Calculated volume per atom, band gap and density of crystals of space group P6_3/mmc

Below are 11 crystals of space group P6_3/mmc with their volume per atom, band gap and density. We computed them with r2SCAN, using VASP. The mean atomic mass is not a calculated result. It follows from the formula.

| crystal | volume per atom (Å³) | mean atomic mass (u) | band gap (eV) | density (g/cm³) |
|---|---|---|---|---|
| NaH | 16.23 | 12.0 | 3.68 | 1.23 |
| Zr3O | 17.88 | 72.4 | 0.00 | 6.73 |
| As2S | 19.81 | 60.6 | 0.00 | 5.08 |
| MgS | 21.01 | 28.2 | 3.63 | 2.23 |
| KF | 22.94 | 29.0 | 5.95 | 2.10 |
| S | 23.37 | 32.1 | 0.00 | 2.28 |
| Tl | 29.92 | 204.4 | 0.00 | 11.34 |
| SnSe | 33.73 | 98.8 | 0.58 | 4.87 |
| CdTe | 34.20 | 120.0 | 0.19 | 5.83 |
| BiTe | 41.67 | 168.3 | 0.00 | 6.71 |
| KBr | 44.79 | 59.5 | 4.77 | 2.21 |

A larger band gap tends to go with a lower density. The trend fails for CdTe and S. CdTe has the larger band gap of the two, 0.19 eV against 0.00 eV. Still, its density is higher, at 5.83 g/cm³ against 2.28 g/cm³.